Density, band gap and lattice parameter a, crystals of space group R3m that contain phosphorus

This table gives 7 crystals of space group R3m that contain phosphorus with their density, band gap and lattice parameter a, calculated in GPAW 26.7.0 with PW91.

```json
[
  {"crystal": "GaAlP2", "density (g/cm³)": 3.1, "band gap (eV)": 1.625, "a (Å)": 3.91},
  {"crystal": "Al2AsP", "density (g/cm³)": 3.0, "band gap (eV)": 1.426, "a (Å)": 3.97},
  {"crystal": "Ga2AsP", "density (g/cm³)": 4.5, "band gap (eV)": 0.650, "a (Å)": 3.99},
  {"crystal": "AlBP2", "density (g/cm³)": 2.6, "band gap (eV)": 0.618, "a (Å)": 3.54},
  {"crystal": "GaInP2", "density (g/cm³)": 4.3, "band gap (eV)": 0.503, "a (Å)": 4.06},
  {"crystal": "AlGaSbP", "density (g/cm³)": 4.1, "band gap (eV)": 0.339, "a (Å)": 4.13},
  {"crystal": "In2AsP", "density (g/cm³)": 5.0, "band gap (eV)": 0.000, "a (Å)": 4.28}
]
```

Crystals with a higher density mostly have a larger lattice parameter a, with some exceptions. One exception: the density of Ga2AsP is higher than that of AlGaSbP, 4.5 g/cm³ against 4.1 g/cm³, yet its lattice parameter a, 3.99 Å, is smaller than 4.13 Å. For the 4 crystals that contain aluminium, mean lattice parameter a is 3.89 Å. For all others it is 4.11 Å. Band gaps from PW91 are usually smaller than measured ones. With PW91, volumes usually come out slightly above measured values and densities slightly below.